Below are 9 crystals of space group R32 with their elastic constant C33, mean nearest-neighbour distance and bulk modulus. All values were calculated with SevenNet-0 using SevenNet.

| crystal | C33 (GPa) | mean nearest-neighbour distance (Å) | bulk modulus (GPa) |
|---|---|---|---|
| Zr3Mn3Bi2 | 153.7 | 2.790 | 86 |
| Ti3Nb3Bi2 | 146.7 | 2.749 | 115 |
| Co2Ru3Mo3 | 298.7 | 2.462 | 260 |
| ScInO3 | 209.9 | 2.121 | 159 |
| YAlO3 | 219.5 | 2.026 | 166 |
| ScGaO3 | 271.9 | 2.017 | 190 |
| MgTiO3 | 273.4 | 1.990 | 162 |
| ScAlO3 | 296.6 | 1.972 | 198 |
| TiAlO3 | 326.3 | 1.949 | 202 |

The highest elastic constant C33 belongs to TiAlO3 and the lowest elastic constant C33 to Ti3Nb3Bi2. The bulk modulus and the elastic constant C33 broadly move together: crystals with a higher bulk modulus generally have a higher elastic constant C33. Compare Ti3Nb3Bi2 with Zr3Mn3Bi2: the bulk modulus is 115 GPa against 86 GPa, so higher for Ti3Nb3Bi2, while the elastic constant C33 of Ti3Nb3Bi2 is lower, 146.7 GPa against 153.7 GPa. The mean elastic constant C33 is 266.3 GPa over the 6 crystals that contain oxygen and 199.7 GPa over the remainder. With one element replaced by the next one down its group each time, the elastic constant C33 falls throughout: ScAlO3 296.6 GPa, ScGaO3 271.9 GPa, ScInO3 209.9 GPa.